# Calculated density of states near the Fermi level and maximum zone-centre phonon frequency without LO shift for crystals of two elements

Below, the density of states near the Fermi level and maximum zone-centre phonon frequency without LO shift are listed for 19 crystals of two elements. These values were obtained from calculations with r2SCAN in VASP.

```
crystal               DOS within 0.2 eV of the Fermi level (states/eV per atom)  max. phonon at Γ, no LO shift (cm⁻¹)
InIr3 (Cu3Au type)                                                         0.98                                 201.8
CaGa2 (cubic Laves)                                                        0.43                                 217.2
LuSe (rock salt)                                                           0.45                                 186.7
Al2Au (antifluorite)                                                       0.29                                 263.9
Ni3Si (Cu3Au type)                                                         0.55                                 339.0
Al3Co2 (P-3m1)                                                             0.76                                 396.3
TaW2 (P-3m1)                                                               0.43                                 192.2
TiSe (WC type)                                                             0.20                                 285.1
Zr3Tl (Pm-3n)                                                              0.91                                 250.9
BaAl2 (cubic Laves)                                                        0.52                                 242.2
ThLa (CsCl type)                                                           2.13                                  78.5
LiAg (CsCl type)                                                           0.28                                 352.1
MoP (NiAs type)                                                            0.41                                 459.1
MoP (I4_1md)                                                               0.56                                 440.0
PtIr (R-3m)                                                                1.26                                 199.1
LaPd3 (Cu3Au type)                                                         0.23                                 151.3
ZrSb (rock salt)                                                           0.64                                 193.7
CaPd2 (cubic Laves)                                                        0.50                                 250.0
FeSn (P6/mmm)                                                              0.47                                 264.4
```

The highest density of states near the Fermi level in the table is found for ThLa (2.13 states/eV per atom), and the lowest for TiSe (0.20 states/eV per atom). Within this table, the density of states near the Fermi level gives no clear indication of the maximum zone-centre phonon frequency without LO shift.